For 9 crystals of two elements, we calculated the density of states near the Fermi level and Fermi velocity with AM05, using VASP 6.6.1. The results are given below. The crystal structures had been relaxed with r2SCAN before these calculations. The column of mean atomic mass is determined by the formula, not by the calculations.

| crystal | structure | DOS within 0.2 eV of the Fermi level (states/eV per atom) | mean atomic mass (u) | mean Fermi velocity (×10⁵ m/s) |
|---|---|---|---|---|
| NaSb | zinc blende | 1.966 | 72.38 | 3.009 |
| TaNb | Cmmm | 1.434 | 136.93 | 5.272 |
| CuF | zinc blende | 1.339 | 41.27 | 0.906 |
| NbW | Cmmm | 0.668 | 138.37 | 7.089 |
| NbMo | Cmmm | 0.633 | 94.43 | 7.444 |
| Cu3Ir | Cmmm | 0.558 | 95.71 | 5.071 |
| NbNi3 | I4/mmm | 0.420 | 67.25 | 4.014 |
| GeC | WC type | 0.380 | 42.32 | 10.086 |
| CuAg | P3m1 | 0.291 | 85.71 | 11.172 |

Crystals with a higher density of states near the Fermi level tend to have a lower Fermi velocity. NbW departs from this trend. Its density of states near the Fermi level is higher than that of NbNi3 (0.668 states/eV per atom against 0.420 states/eV per atom), yet its Fermi velocity is higher (7.089 ×10⁵ m/s against 4.014 ×10⁵ m/s). The Fermi velocity is highest for CuAg (11.172 ×10⁵ m/s) and lowest for CuF (0.906 ×10⁵ m/s).